**Calculated Young's modulus, Debye temperature and formation energy of crystals of space group Pm**

The table below gives calculated values of the Young's modulus, Debye temperature and formation energy for 9 crystals of space group Pm. All calculations used MACE-MPA-0 as implemented in MACE 0.3.16.

```
crystal,Young's modulus (GPa),elastic Debye temperature (K),formation energy (eV/atom)
La2YScO6,93.49,348,-3.592
Ti2V2CN,263.14,639,-0.878
Ni7PtSi6Ge2,179.15,432,-0.472
V5Ni4Pt4Ge3,122.79,279,-0.316
Ni3IrSi2Ge2,180.38,394,-0.441
CoPd6PtSi8,169.93,387,-0.560
ZrSi2GeO8,341.72,812,-2.597
Ni2Pd4Ge2Sn,108.03,271,-0.445
BaZrAl4SiGe3,74.48,301,-0.229
```

Among the crystals listed, the highest Debye temperature is found for ZrSi2GeO8, at 812 K, while Ni2Pd4Ge2Sn has the lowest, at 271 K. Crystals with a higher Young's modulus tend to have a higher Debye temperature as well. One departure from this trend involves V5Ni4Pt4Ge3 and La2YScO6: although the Young's modulus of V5Ni4Pt4Ge3 is higher (122.79 GPa versus 93.49 GPa), its Debye temperature, 279 K, is lower than that of La2YScO6, 348 K.